### Data on films with (11-20) faces: band gap and mean nearest-neighbour distance

Listed here are 15 films with (11-20) faces with their band gap and mean nearest-neighbour distance. All values were calculated with PBE in Quantum ESPRESSO 7.5.

```
crystal           crystal structure                    film  band gap (eV)  mean nearest-neighbour distance (Å)
NbSiC2(11-20)                P6_3mc                   4.8 Å            0.0                                1.884
TiNbN2(11-20)                  P3m1                   4.8 Å            0.0                                1.947
VTlC2(11-20)                    R3m                   5.2 Å            0.2                                1.963
RbKGeF6(11-20)                 P3m1                  11.7 Å            5.3                                2.035
Sc3AlN4(11-20)                 R-3m                   7.8 Å            0.3                                2.079
KYF4(11-20)                    R-3m                   4.0 Å            6.5                                2.231
Ca2ClF3(11-20)                  R3m                   3.9 Å            5.3                                2.276
Al3Ir(11-20)               P6_3/mmc                  10.7 Å            0.0                                2.508
RhRu(11-20)                    R-3m                   5.4 Å            0.0                                2.557
PdRh2(11-20)                      –  8 Å, Pd at the surface            0.0                                2.674
In3NiAg(11-20)                 P3m1                   9.3 Å            0.0                                2.702
ScAuGe(11-20)                P6_3mc                   4.4 Å            0.0                                2.709
NbAl(11-20)                 WC type                  10.3 Å            0.0                                2.773
Na3Li3Sb2(11-20)               P3m1                  12.7 Å            0.7                                2.914
CsK3Cl4(11-20)                 R-3m                   4.6 Å            4.5                                3.035
```

At 3.035 Å, the mean nearest-neighbour distance of CsK3Cl4(11-20) is the largest in the table, while NbSiC2(11-20) has the smallest, 1.884 Å. Sorting the entries by band gap gives no recognizable pattern in the mean nearest-neighbour distance.